**Results for films that contain oxygen, electron affinity, ionisation energy, mean nearest-neighbour distance and band gap**

This table covers 10 films that contain oxygen. For each, the electron affinity, ionisation energy, mean nearest-neighbour distance and band gap were computed with PBE. Quantum ESPRESSO was used.

```
crystal         crystal structure                     film  electron affinity (eV)  ionisation energy (eV)  mean nearest-neighbour distance (Å)  band gap (eV)
MgO(110)                rock salt                   13.5 Å                   2.559                     4.7                                 2.08          2.108
Sc2O3(0001)                  R-3c                    4.8 Å                   1.533                     3.9                                 1.96          2.408
Ga3InO6(100)                    –  12 Å, In at the surface                   4.709                     6.8                                 1.90          2.061
TiWO4(001)                 P2_1/c                    9.9 Å                   4.665                     4.9                                 1.89          0.203
AlGaO3(100)                  C2/m                    5.9 Å                   3.847                     6.8                                 1.86          2.997
TaAlO4(110)                I4_1md                    4.6 Å                   4.095                     8.0                                 1.85          3.916
YVO4(001)                  I4_1/a                    5.7 Å                   4.238                     7.3                                 1.81          3.088
Sc2TiSiO7(010)                 Cm                    4.4 Å                   2.163                     5.3                                 1.78          3.126
LiAlO2(001)              P4_12_12                    4.7 Å                   2.561                     6.1                                 1.74          3.495
Sc2Si2O7(110)                C2/m                   10.3 Å                   3.089                     7.2                                 1.72          4.088
```

In most cases, a larger band gap goes with a smaller mean nearest-neighbour distance. Exceptions may occur. MgO(110) is an exception. Its band gap is larger than that of TiWO4(001) (2.108 eV against 0.203 eV). Yet its mean nearest-neighbour distance, 2.08 Å, is larger than that of TiWO4(001), 1.89 Å. The crystals that contain aluminium number 3. A mean band gap of 3.469 eV is found for them, against 2.440 eV for the rest. Of all entries, the band gap of Sc2Si2O7(110) is largest (4.088 eV). That of TiWO4(001) is smallest (0.203 eV).